Listed here are 16 crystals of space group R-3m that contain antimony with their formation energy, lattice parameter a and density, calculated at the rVV10 level using the unnamed code. The mean atomic mass in the table is not a result of the calculations but follows from the chemical formula. Not all of these crystals are necessarily possible to make, and calculations of this kind do not settle the question. Some exist only on paper.

| crystal | mean atomic mass (u) | formation energy (eV/atom) | a (Å) | density (g/cm³) |
|---|---|---|---|---|
| Sb2P2S3 | 57.4 | 0.10 | 3.48 | 4.29 |
| GeSb2S4 | 63.5 | -0.12 | 3.55 | 4.51 |
| GeBiSbTe4 | 130.5 | -0.15 | 4.40 | 6.52 |
| Sb2Te2Se | 115.5 | -0.18 | 4.30 | 5.95 |
| Zr2AlRh4Sb | 92.9 | -0.78 | 4.55 | 8.98 |
| Sb2As2S3 | 69.9 | -0.09 | 3.92 | 4.77 |
| GeSb2Se4 | 90.3 | -0.04 | 4.10 | 5.76 |
| Sb2TeSe2 | 105.8 | -0.18 | 4.22 | 5.84 |
| GeSnSb4Se8 | 93.6 | -0.29 | 4.14 | 5.63 |
| GeSnSb4S8 | 66.8 | -0.40 | 3.98 | 4.50 |
| GeSb2Te2Se2 | 104.2 | -0.05 | 4.24 | 6.00 |
| GeSnSb4Te8 | 121.4 | -0.15 | 4.40 | 6.05 |
| SnSb2Te4 | 124.7 | -0.18 | 4.44 | 6.08 |
| Bi2Sb2S3 | 108.2 | -0.35 | 4.20 | 6.31 |
| SnBiSbTe4 | 137.1 | -0.21 | 4.47 | 6.54 |
| PbSb2Te2S2 | 110.0 | -0.35 | 4.25 | 6.09 |

The lattice parameter a ranges from 3.48 Å for Sb2P2S3 to 4.55 Å for Zr2AlRh4Sb. Crystals with a larger lattice parameter a mostly have a higher density as well. Sb2Te2Se does not fit this tendency: its lattice parameter a is larger than that of Bi2Sb2S3 (4.30 Å against 4.20 Å), yet its density is lower (5.95 g/cm³ against 6.31 g/cm³).